Results for films that contain gallium: band gap and ionisation energy

What follows is a table of 11 films that contain gallium together with their band gap and ionisation energy, each value calculated with vdW-DF-C09 in SIESTA. These calculations start from structures relaxed in a preceding step with PBEsol.

| crystal | crystal structure | film | band gap (eV) | ionisation energy (eV) |
|---|---|---|---|---|
| Ba3GaN3(0001) | P6_3/m | 5.7 Å | 0.9 | 2.199 |
| AlGa2SbAs2(100) | Pmn2_1 | 8.2 Å | 0.9 | 4.893 |
| Al3Ga2AsP4(11-20) | R3m | 7.8 Å | 1.2 | 5.406 |
| GaIn2AsP2(010) | Imm2 | 12.3 Å | 1.0 | 4.877 |
| GaInO3(0001) | R-3 | 14.1 Å | 1.7 | 6.294 |
| GaP(110) | – | 8 Å, P at the surface | 1.1 | 5.332 |
| GaIn2As3(010) | Cc | 6.3 Å | 0.3 | 4.988 |
| Li3Al2GaO6(010) | C2/m | 4.3 Å | 2.4 | 5.504 |
| Ga2PN(11-20) | P3m1 | 5.3 Å | 1.1 | 5.345 |
| GaInSbN(11-20) | R3m | 3.9 Å | 1.6 | 4.991 |
| AlGa5N6(10-10) | P31m | 9.5 Å | 2.1 | 5.981 |

Across the table, crystals with a larger band gap mostly have a higher ionisation energy as well, although the link is not strict. The tendency does not hold for GaIn2AsP2(010) and GaIn2As3(010). Here the crystal with the larger band gap is GaIn2AsP2(010) (1.0 eV against 0.3 eV), but the ionisation energy of GaIn2AsP2(010) (4.877 eV) is lower than that of GaIn2As3(010) (4.988 eV). The largest band gap in this set belongs to Li3Al2GaO6(010) (2.4 eV), and the smallest band gap belongs to GaIn2As3(010) (0.3 eV).